**Calculated lattice parameter a, net spin moment per atom and density for crystals with the cubic Laves structure**

For 10 crystals with the cubic Laves structure the table gives lattice parameter a, net spin moment per atom and density. The numbers were calculated with PBEsol, run in the unnamed code. Mean atomic mass is read off the composition, so it is not a result of the runs.

\begin{tabular}{lrrrr}
\hline
crystal & a (Å) & mean atomic mass (u) & net moment per atom (μB) & density (g/cm³) \\
\hline
Co2W & 6.53 & 100.6 & 0.15 & 14.367 \\
LuMn2 & 7.01 & 94.9 & 0.17 & 11.007 \\
MgRu2 & 7.21 & 75.5 & 0.29 & 8.040 \\
Co2Mo & 6.53 & 71.3 & 0.38 & 10.183 \\
ScCo2 & 6.77 & 54.3 & 0.45 & 6.957 \\
LuCo2 & 6.95 & 97.6 & 0.60 & 11.597 \\
ScFe2 & 6.84 & 52.2 & 0.84 & 6.500 \\
ZrFe2 & 6.92 & 67.6 & 0.97 & 8.131 \\
HfFe2 & 6.88 & 96.7 & 1.02 & 11.821 \\
DyAl2 & 7.79 & 72.2 & 1.62 & 6.080 \\
\hline
\end{tabular}

On the whole, the crystals with a higher mean atomic mass are also the ones with a higher density. Take MgRu2 and Co2Mo: the mean atomic mass is higher for MgRu2 (75.5 u against 71.3 u), but the density is lower (8.040 g/cm³ against 10.183 g/cm³). MgRu2 is less dense than Co2Mo despite its heavier atoms because they take up more room, 15.59 Å³ per atom against 11.62 Å³. Density is mean atomic mass divided by volume per atom, so the larger volume explains it. A further case that does not fit is DyAl2 against ScCo2. Here DyAl2 has the higher mean atomic mass, 72.2 u to 54.3 u, but its density is lower, 6.080 g/cm³ to 6.957 g/cm³. Take the ratio that defines density, mean atomic mass over volume per atom. DyAl2 has the heavier atoms, but its volume per atom is 19.71 Å³, against 12.96 Å³ for ScCo2. That is why DyAl2 comes out as the less dense crystal.